I calculated the band gap, elastic constant C13 and elastic constant C11 of 15 crystals of three elements with PBEsol, using Quantum ESPRESSO, and put the results in the table below. The mean atomic mass column comes straight from the chemical formula, not from the calculations.

```
crystal	structure	band gap (eV)	C13 (GPa)	mean atomic mass (u)	C11 (GPa)
TiNbRu6	P4/mmm	0.0	229.59	93.40	407.31
ScAl5N6	P-4m2	2.6	153.35	21.99	365.14
TiTaW2	P4/mmm	0.0	194.24	149.12	328.47
MgSiN2	I-42d	3.4	155.23	20.10	309.26
BaAl2C2	P-3m1	0.0	50.92	43.06	219.71
GaAsO3	R3m	2.6	33.56	38.53	219.08
SrCu2Si2	I4/mmm	0.0	64.45	54.18	186.23
YHSe	P-6m2	1.4	38.90	56.30	183.17
GaIn2As3	I-4m2	0.0	46.14	87.35	104.35
Sr2IN	R-3m	1.8	24.42	79.04	89.94
AlIn4Sb5	I-4m2	0.0	34.79	109.51	78.39
ZnHgSe2	P6_3mc	0.0	39.71	105.98	78.16
CsLaS2	R-3m	2.3	24.88	83.98	74.01
CsYTe2	R-3m	1.1	19.73	119.25	51.32
K5AgTe3	P-62m	1.2	0.38	76.24	23.40
```

TiNbRu6 has the highest elastic constant C11 in the table at 407.31 GPa, and K5AgTe3 has the lowest elastic constant C11 at 23.40 GPa. Crystals with a higher elastic constant C13 mostly have a higher elastic constant C11 as well, though not in every case. I'd point to GaIn2As3 and GaAsO3 as one exception. The elastic constant C13 is 46.14 GPa for GaIn2As3 and 33.56 GPa for GaAsO3, while the elastic constant C11 is 104.35 GPa for GaIn2As3 and 219.08 GPa for GaAsO3, so the elastic constant C11 of GaIn2As3 is lower despite its higher elastic constant C13. Likewise, ZnHgSe2 has a higher elastic constant C13 than Sr2IN (39.71 GPa compared with 24.42 GPa), and still its elastic constant C11 is lower, at 78.16 GPa compared with 89.94 GPa.